We ran PBEsol calculations in GPAW on 11 crystals of space group P3m1 and collected their mean nearest-neighbour distance and density in the table below.

```
crystal      mean nearest-neighbour distance (Å)  density (g/cm³)
ZrSi3O8                                   1.6480            2.090
Mg2Zn4Se3S3                               2.3937            4.074
Si4Ge3Sn                                  2.4231            4.101
TiCrAlC                                   2.1755            4.764
Zn2Cd2TeS3                                2.4368            5.044
SrHfS3                                    2.6183            5.288
Si4Ge2PbC3                                2.1047            5.557
GaAgTe2                                   2.6383            5.923
InBSb2                                    2.4194            6.115
BaTlSiH                                   2.3589            6.692
ZrTiTaN3                                  2.1711            9.537
```

The largest mean nearest-neighbour distance belongs to GaAgTe2, with 2.6383 Å, and the smallest mean nearest-neighbour distance to ZrSi3O8, with 1.6480 Å. Do not look for a trend between the density and the mean nearest-neighbour distance here, because the table does not show one.